Results for crystals of the NiAs type: lattice parameter c, density and volume per atom

Calculations with LDA, run in VASP, provide the lattice parameter c, density and volume per atom of the 11 crystals of the NiAs type below.

\begin{tabular}{lrrr}
\hline
crystal & c (Å) & density (g/cm³) & volume per atom (Å³) \\
\hline
BaS & 7.61 & 4.54 & 30.980 \\
BeSe & 5.47 & 5.15 & 14.189 \\
LaS & 7.27 & 5.76 & 24.642 \\
FeS & 4.98 & 6.34 & 11.511 \\
GeTe & 7.18 & 6.43 & 25.844 \\
GaN & 5.00 & 7.40 & 9.394 \\
CrSb & 5.62 & 7.81 & 18.472 \\
NbC & 5.30 & 7.90 & 11.020 \\
HfSi & 6.59 & 8.97 & 19.114 \\
CoTe & 5.16 & 9.47 & 16.359 \\
AgRu & 9.29 & 11.96 & 14.504 \\
\hline
\end{tabular}

Crystals with a larger volume per atom tend to have a larger lattice parameter c as well, though not in every case. One exception involves GeTe and AgRu. The volume per atom of GeTe (25.844 Å³) exceeds that of AgRu (14.504 Å³), while its lattice parameter c (7.18 Å) is smaller than that of AgRu (9.29 Å). Likewise, CoTe has a larger volume per atom than BeSe (16.359 Å³ against 14.189 Å³) and still a smaller lattice parameter c (5.16 Å against 5.47 Å). AgRu shows the largest lattice parameter c in the table, at 9.29 Å, while FeS shows the smallest lattice parameter c, at 4.98 Å.